### Calculated density of states near the Fermi level, degree of spin polarisation near the Fermi level and maximum atomic spin moment of crystals of three elements

The density of states near the Fermi level, degree of spin polarisation near the Fermi level and maximum atomic spin moment given below for 7 crystals of three elements were obtained from PBE+D2 calculations performed with Quantum ESPRESSO. The crystal structures had previously been relaxed with PBE.

```
crystal            DOS within 0.2 eV of the Fermi level (states/eV per atom)  degree of spin polarisation (%)  max. spin moment of an atom (μB)
MnNi2Sb (Heusler)                                                      0.583                               11                               3.6
MnPd2Sb (Heusler)                                                      0.413                               16                               4.0
CaMnSi (P4/nmm)                                                        0.723                               17                               2.0
AlCoAg (P3m1)                                                          0.775                               51                               1.3
ScCo4Si (P-6m2)                                                        1.163                               60                               1.4
Fe2Co3Cu3 (P4mm)                                                       0.835                               61                               2.7
Co3Ni3Pd2 (Pm)                                                         1.254                               76                               1.9
```

The values of maximum atomic spin moment span the interval between 1.3 μB, for AlCoAg, and 4.0 μB, for MnPd2Sb. As a rule, though not in every case, the maximum atomic spin moment is smaller for crystals whose density of states near the Fermi level is higher. A comparison of Co3Ni3Pd2 and AlCoAg runs against this tendency. Co3Ni3Pd2 has the higher density of states near the Fermi level of the two (1.254 states/eV per atom against 0.775 states/eV per atom), while its maximum atomic spin moment (1.9 μB) is larger than that of AlCoAg (1.3 μB). The 3 crystals that contain manganese have a mean maximum atomic spin moment of 3.2 μB, compared with 1.8 μB for the remainder.